In this table you will find 10 crystals of space group R32 that contain nitrogen. I computed their formation energy, transverse speed of sound and bulk modulus with PBEsol, running VASP.

```
crystal  formation energy (eV/atom)  transverse speed of sound (km/s)  bulk modulus (GPa)
Sc5AlN6                       -1.82                             4.440                 174
W3PN2                         -0.10                             1.916                 273
W3P2N                         -0.19                             2.711                 284
Ta3C2N                        -0.64                             3.658                 327
TaNb2N3                       -1.37                             4.727                 347
TaV2N3                        -1.36                             5.089                 355
Ta2NbN3                       -1.37                             4.367                 356
Ta2MoN3                       -1.09                             4.036                 367
TaMo2N3                       -0.81                             4.259                 371
TaW2N3                        -0.66                             3.622                 391
```

Where the transverse speed of sound is higher, the formation energy is mostly lower. Compare TaV2N3 and Sc5AlN6. The transverse speed of sound is 5.089 km/s for TaV2N3 and 4.440 km/s for Sc5AlN6, the formation energy -1.36 eV/atom and -1.82 eV/atom. Here the crystal with the higher transverse speed of sound has the higher formation energy, contrary to the trend. At one end of the range in formation energy stands W3PN2 with -0.10 eV/atom, at the other Sc5AlN6 with -1.82 eV/atom.